### Crystals of space group P-4m2 compared by mean nearest-neighbour distance and bulk modulus

Below are 16 crystals of space group P-4m2 with their mean nearest-neighbour distance and bulk modulus, all calculated with PET-OMAD-S using UPET 0.3.1.

```
crystal	mean nearest-neighbour distance (Å)	bulk modulus (GPa)
GaIn5Bi6	3.120	41.43
NaLiHgTe2	2.898	28.95
Li3MgCd4	2.859	45.21
Ca6As2Br3Cl3	2.848	38.86
Na2InAgP2	2.759	42.81
Li2Mg2BiAs	2.749	37.79
Mg2AgPdSb2	2.730	68.54
TiNbAl4CuRu	2.689	134.24
Al6BiSb5	2.674	49.14
In6SbAs2P3	2.596	55.14
MgHgSe2	2.592	47.53
ZnCd2HgSe4	2.570	53.36
Ti2Pt2SiGe	2.537	163.92
Ge3Sn	2.524	54.94
Ge3C	2.154	103.26
TiSiC2	1.939	184.03
```

The highest bulk modulus belongs to TiSiC2, at 184.03 GPa, and the lowest bulk modulus to NaLiHgTe2, at 28.95 GPa. As a tendency, the bulk modulus is lower where the mean nearest-neighbour distance is larger. Mg2AgPdSb2 and MgHgSe2 go against it. Although the mean nearest-neighbour distance of Mg2AgPdSb2 (2.730 Å) is larger than that of MgHgSe2 (2.592 Å), its bulk modulus (68.54 GPa) is higher than the 47.53 GPa of MgHgSe2. With almost equal mean nearest-neighbour distance, 2.537 Å for Ti2Pt2SiGe and 2.524 Å for Ge3Sn, the two still differ clearly in bulk modulus, 163.92 GPa against 54.94 GPa. The mean bulk modulus is 160.73 GPa among the 3 crystals that contain titanium and 51.30 GPa among the rest.